Table of band gap and birefringence: crystals that contain calcium

For 7 crystals that contain calcium, the table shows band gap and birefringence. These are results of LDA calculations run in Quantum ESPRESSO. Relaxation of the structures was done first, with PBEsol. Unlike the other columns, mean atomic mass follows from the formula alone.

| crystal | structure | band gap (eV) | mean atomic mass (u) | birefringence, extraordinary less ordinary index |
|---|---|---|---|---|
| CaBe2N2 | P-3m1 | 1.827 | 17.2 | 0.1474 |
| Ca3SeS2 | P-6m2 | 1.685 | 43.9 | 0.0656 |
| Ca3AsI3 | Pm-3m | 1.120 | 82.3 | 0.0000 |
| CaS | rock salt | 2.080 | 36.1 | 0.0000 |
| Ca3AsCl3 | Pm-3m | 1.563 | 43.1 | 0.0000 |
| CaClF | P4/nmm | 5.372 | 31.5 | −0.0323 |
| CaO2 | I4/mmm | 2.838 | 24.0 | 0.0462 |

Crystals with a higher mean atomic mass mostly have a smaller band gap. CaClF goes against this. Its mean atomic mass is higher than that of CaBe2N2 (31.5 u against 17.2 u), yet its band gap is larger (5.372 eV against 1.827 eV). CaClF has the largest band gap in the table, at 5.372 eV, and Ca3AsI3 the smallest, at 1.120 eV. The band gaps here come from LDA, which usually gives smaller values than measurement.